The table lists the maximum shift of a host atom, outward shift of the neighbours and defect formation energy of 14 point defects in crystals that contain sulfur, calculated with PET-OMat-S in UPET.

```
crystal,crystal structure,defect,max. shift of a host atom (Å),mean outward shift of neighbours (Å),defect formation energy (eV)
NaS,P6_3/mmc,"S vacancy, cell of 31 atoms",0.245,-0.25,-1.0
Mg4CdS5,R3m,"S vacancy (site 4 of 5), cell of 29 atoms",0.790,-0.24,3.6
Mg3ZnTe2S2,Cmm2,"Te vacancy, cell of 31 atoms",0.926,-0.20,3.0
ZnS,P6_3mc,"S vacancy (site 2 of 2), +1.6% biaxial strain in the (0001) plane, cell of 31 atoms",0.689,-0.15,2.0
CoSbS,P2_13,"S-on-Sb antisite, cell of 24 atoms",0.193,-0.15,0.4
Zn2CdSeS2,P3m1,"Se vacancy, cell of 23 atoms",0.785,-0.13,3.4
NbS,NiAs type,"S vacancy, cell of 35 atoms",0.059,0.04,0.8
Pb2SeS,R-3m,"Se-on-S antisite, cell of 28 atoms",0.057,0.06,0.0
MgAg2SiS4,I-4,"Si-on-S antisite, cell of 32 atoms",0.188,0.07,3.4
Pb3SeS2,C2/m,"Se-on-Pb antisite (next to 5 S and 1 Se), cell of 36 atoms",0.337,0.07,2.5
Ca4Al6SO12,I-43m,"Al vacancy, cell of 45 atoms",0.545,0.09,12.4
NbIr2BiS8,–,"Ir vacancy (site 2 of 2), sheet, cell of 35 atoms",0.625,0.13,3.5
MgNi4S8,R-3m,"S vacancy (3-fold site), cell of 25 atoms",0.311,0.15,0.3
NbTl3Se2S2,Fmm2,"S vacancy, cell of 31 atoms",0.341,0.16,3.3
```

The outward shift of the neighbours ranges from -0.25 Å for the S vacancy in NaS to 0.16 Å for the S vacancy in NbTl3Se2S2. Across this table, outward shift of the neighbours and defect formation energy are not clearly related. Defect energies are for neutral defects, with atoms exchanged with the pure elements.